For 6 crystals that contain hydrogen, the table gives the band gaps. These are calculated values, obtained with HSEsol in the unnamed plane-wave code. The atomic positions and cell shapes come from an earlier relaxation with PBE. We include the mean atomic mass for reference. It comes from the chemical formula, not from the calculations.

| crystal | structure | mean atomic mass (u) | band gap (eV) |
|---|---|---|---|
| NaHO | Cmcm | 13 | 4.41 |
| FeNiH4 | Cmmm | 20 | 0.00 |
| NaMn2HO5 | Cm | 24 | 0.00 |
| Mn2HN | R-3m | 31 | 0.00 |
| NaZr2HO5 | Cm | 32 | 4.27 |
| NaHf2HO5 | Cm | 51 | 4.33 |

We find no clear connection between the mean atomic mass and the band gap of these crystals.